# Table of surface energy and density of states near the Fermi level for films with (101) faces

Calculations with PBE in the unnamed plane-wave code give the surface energy and density of states near the Fermi level of the 16 films with (101) faces shown in the table.

| crystal | crystal structure | film | surface energy (J/m²) | DOS within 0.2 eV of the Fermi level (states/eV per atom) |
|---|---|---|---|---|
| Sr2Cu6P5(101) | I4/mmm | 4.1 Å | 0.76 | 0.270 |
| FeNi(101) | P4/mmm | 8.2 Å | 2.16 | 0.900 |
| PtRh(101) | P4/mmm | 6.8 Å | 1.80 | 2.234 |
| NaBi(101) | P4/mmm | 14.1 Å | 0.26 | 0.388 |
| TiV4Si3(101) | I4/mcm | 8.5 Å | 2.05 | 0.847 |
| LaMn2Si2(101) | I4/mmm | 3.8 Å | 1.71 | 0.823 |
| Pt2Si(101) | I4/mmm | 9.9 Å | 1.24 | 0.308 |
| ZnPd(101) | P4/mmm | 4.4 Å | 1.13 | 0.322 |
| Ca3Cu2Cl2O4(101) | I4/mmm | 7.6 Å | 0.75 | 0.423 |
| CuO(101) | P4_2/mmc | 5.1 Å | 0.47 | 0.710 |
| KFe2As2(101) | I4/mmm | 7.2 Å | 0.82 | 0.731 |
| TiCu(101) | P4/nmm | 11.1 Å | 2.15 | 0.900 |
| NiPt(101) | P4/mmm | 4.3 Å | 1.70 | 1.794 |
| In2Ag(101) | I4/mcm | 6.7 Å | 0.47 | 0.509 |
| Zr2Al(101) | I4/mcm | 16.9 Å | 1.64 | 1.143 |
| Na2Zn(101) | I4/mcm | 11.2 Å | 0.28 | 0.490 |

At one end of the density of states near the Fermi level range stands PtRh(101) with 2.234 states/eV per atom. At the other end stands Sr2Cu6P5(101) with 0.270 states/eV per atom. Crystals with a higher surface energy tend to have a higher density of states near the Fermi level as well. Compare Pt2Si(101) and CuO(101): the surface energy is 1.24 J/m² for Pt2Si(101) and 0.47 J/m² for CuO(101), so Pt2Si(101) has the higher surface energy. Its density of states near the Fermi level, however, is lower: 0.308 states/eV per atom against 0.710 states/eV per atom. Another counterexample follows from the values for Sr2Cu6P5(101) and Na2Zn(101). The surface energy is 0.76 J/m² for Sr2Cu6P5(101) and 0.28 J/m² for Na2Zn(101), and the density of states near the Fermi level is 0.270 states/eV per atom for Sr2Cu6P5(101) and 0.490 states/eV per atom for Na2Zn(101), so Sr2Cu6P5(101) has the higher surface energy but its density of states near the Fermi level is lower. Averaged over the 3 crystals that contain platinum, the density of states near the Fermi level is 1.445 states/eV per atom, compared with 0.650 states/eV per atom for the remaining crystals.